### Crystals that contain potassium: calculated band gaps

This table covers 12 crystals that contain potassium. The columns give band gaps, calculated with LDA using SIESTA 5.4.2. The crystal structures were relaxed beforehand with r2SCAN. Unlike the other columns, the mean atomic mass follows from the formula and was not calculated.

\begin{tabular}{lrr}
\hline
crystal & mean atomic mass (u) & band gap (eV) \\
\hline
KNbO3 (Amm2) & 36.0 & 1.9 \\
KBiO2 (R-3m) & 70.0 & 0.8 \\
KSn2As2 (R-3m) & 85.3 & 0.0 \\
K2TaNbO6 (Fm-3m) & 44.8 & 1.6 \\
KBaTa2O6 (Fm-3m) & 63.4 & 0.0 \\
KLi3PbO4 (P-1) & 36.8 & 1.6 \\
KInAg2F6 (Fm-3m) & 48.4 & 2.1 \\
K2PtC2 (P-3m1) & 59.5 & 1.0 \\
KScTi2O6 (Amm2) & 27.6 & 2.4 \\
KNa2InF6 (Fm-3m) & 31.4 & 4.4 \\
Rb2KAsF6 (Fm-3m) & 39.9 & 4.4 \\
KSrZrNbO6 (P4\_2/mmc) & 40.7 & 2.2 \\
\hline
\end{tabular}

The 3 crystals that contain fluorine have a mean band gap of 3.6 eV. The others average 1.3 eV. On the whole, the band gap drops as the mean atomic mass rises. KInAg2F6 and KLi3PbO4 go against the tendency. The mean atomic mass is higher for KInAg2F6, at 48.4 u against 36.8 u. Its band gap is still larger, at 2.1 eV against 1.6 eV.